### Data set: maximum atomic spin moment, formation energy and volume per atom of crystals that contain zinc

VASP 6.6.1 was used with PBE to calculate the maximum atomic spin moment, formation energy and volume per atom of the 10 crystals that contain zinc tabulated below. Mean atomic mass depends only on the formula, so it is listed as given rather than computed.

| crystal | structure | max. spin moment of an atom (μB) | formation energy (eV/atom) | mean atomic mass (u) | volume per atom (Å³) |
|---|---|---|---|---|---|
| Mg2ZnCuO4 | Amm2 | 0.6 | -1.736 | 30.19 | 12.72 |
| MnZn6O8 | Fm-3m | 2.8 | -1.389 | 38.35 | 10.66 |
| ZnCr2Te4 | spinel | 3.0 | -0.272 | 97.11 | 26.68 |
| Mg2ZnCdCu2O6 | Cm | 0.6 | -1.379 | 37.46 | 12.77 |
| MnZnGe | P2_1/m | 2.6 | 0.098 | 64.32 | 14.34 |
| SrMn4Zn2Cu5 | P4/mbm | 3.4 | 0.153 | 62.99 | 15.59 |
| LaZn4Cr | P-62m | 3.4 | -0.033 | 75.40 | 19.06 |
| Zn2Ni5B2As | P4/mbm | 0.0 | -0.189 | 52.08 | 10.89 |
| Zn6Cr7Ge2 | Fd-3m | 3.1 | 0.192 | 60.10 | 14.82 |
| ZnCd2NiSe4 | Pm | 1.1 | -0.428 | 83.10 | 25.61 |

There is a broad tendency for a larger volume per atom to go with a higher mean atomic mass. One counter-example is Mg2ZnCuO4, whose volume per atom of 12.72 Å³ is larger than the 10.66 Å³ of MnZn6O8. Even so, its mean atomic mass is lower, at 30.19 u compared with 38.35 u. The 3 crystals that contain oxygen have a mean volume per atom of 12.05 Å³. For the remaining entries the mean is 18.14 Å³.